## Table of crystals of space group P6_3/mmc that contain indium with their c/a ratio and shortest interatomic distance

For 7 crystals of space group P6_3/mmc that contain indium, the table gives the c/a ratio and shortest interatomic distance that PBEsol calculations in the unnamed code yield. Unlike the other columns, the mean atomic mass comes from the formula alone, not from the calculations.

| crystal | mean atomic mass (u) | c/a | shortest distance (Å) |
|---|---|---|---|
| Sc2In | 68.24 | 1.244 | 2.88 |
| InSe | 96.90 | 4.126 | 2.62 |
| Zr2InN | 77.82 | 4.537 | 2.25 |
| Hf2InC | 120.95 | 4.470 | 2.25 |
| Nb2InC | 78.16 | 4.537 | 2.17 |
| Ti2InC | 55.64 | 4.516 | 2.11 |
| Ti2InN | 56.14 | 4.547 | 2.08 |

In most cases, a crystal with a larger c/a ratio shows a smaller shortest interatomic distance. Zr2InN runs against this tendency: its c/a ratio is larger than that of Ti2InC (4.537 against 4.516), yet its shortest interatomic distance is larger (2.25 Å against 2.11 Å). The 3 crystals that contain carbon have a mean shortest interatomic distance of 2.18 Å, the others a mean of 2.46 Å.